Below you will find 8 crystals with the rock-salt structure. Their band gaps were computed with B3LYP in PySCF 2.15.1. Structure relaxation was done beforehand, using PBEsol. Unlike the other columns, the mean atomic mass is taken from the formula and not from the calculations.

| crystal | band gap (eV) | mean atomic mass (u) |
|---|---|---|
| KCl | 6.9 | 37 |
| SrS | 4.3 | 60 |
| RbCl | 6.6 | 60 |
| RbBr | 5.9 | 83 |
| BaS | 3.6 | 85 |
| RbI | 5.3 | 106 |
| BaSe | 3.2 | 108 |
| PbS | 1.4 | 120 |

Among these crystals, KCl has the largest band gap (6.9 eV) and PbS the smallest (1.4 eV). If you compare pairs of crystals, the one with the larger band gap mostly has the lower mean atomic mass.

The tendency does not hold for RbBr and SrS. The band gap of RbBr is 5.9 eV and that of SrS is 4.3 eV, but the mean atomic mass of RbBr (83 u) is higher than that of SrS (60 u). Here is a clean group trend in band gap, decreasing at every step: RbCl 6.6 eV, RbBr 5.9 eV, RbI 5.3 eV. The mean band gap is 3.1 eV for the 3 crystals that contain sulfur and 5.6 eV for all others.